**Calculated distance to the site's neighbours, change in volume per atom and substitution energy of gallium-doped crystals**

This table lists 12 gallium-doped crystals with their distance to the site's neighbours, change in volume per atom and substitution energy. All values were calculated with PET-OMAD-S in UPET 0.3.1.

| crystal | crystal structure | defect | mean distance to neighbours (Å) | change in volume (%) | substitution energy (eV) |
|---|---|---|---|---|---|
| TaNbAl6 | C2/m | Ga-doped, cell of 24 atoms | 2.8103 | -0.1 | 0.0 |
| TiAl3 | Cu3Au type | Ga-doped, cell of 64 atoms | 2.7910 | -0.1 | -0.1 |
| CrAl10W | P312 | Ga-doped, cell of 36 atoms | 2.7786 | 0.1 | 0.4 |
| TaAl5CuMo | P4/mmm | Ga-doped, cell of 32 atoms | 2.7683 | -0.1 | 0.1 |
| AlPtMo6 | Pm-3 | Ga-doped, cell of 32 atoms | 2.7550 | -0.3 | 0.2 |
| LiPdPt6 | P4/mmm | Ga-doped, cell of 32 atoms | 2.7252 | 0.7 | -0.2 |
| ScNi2Sb | Heusler | Ga-doped, cell of 32 atoms | 2.5821 | -1.2 | -0.2 |
| Cd2AsP3 | C2 | Ga-doped, cell of 24 atoms | 2.4988 | -1.8 | 0.3 |
| CaSi2 | R-3m | Ga-doped, cell of 24 atoms | 2.3912 | 0.5 | -0.2 |
| Si3Ge2SnC2 | R3m | Ga-doped, cell of 32 atoms | 2.0704 | -2.0 | -0.5 |
| HfSiSn2O8 | Cmm2 | Ga-doped, cell of 48 atoms | 2.0264 | -0.9 | 0.7 |
| ReB2 | P6_3/mmc | Ga-doped, cell of 24 atoms | 2.0173 | 4.5 | 3.4 |

At the top end of the distance to the site's neighbours range stands Ga-doped TaNbAl6 with 2.8103 Å. The bottom end is Ga-doped ReB2 with 2.0173 Å. Between substitution energy and distance to the site's neighbours there is no evident trend across the listed crystals. A mean distance to the site's neighbours of 2.1627 Å is found for the 3 crystals that contain silicon, and one of 2.6363 Å for all others. For the defects, which are all neutral, energies are given relative to the pure elements as the source and sink of atoms.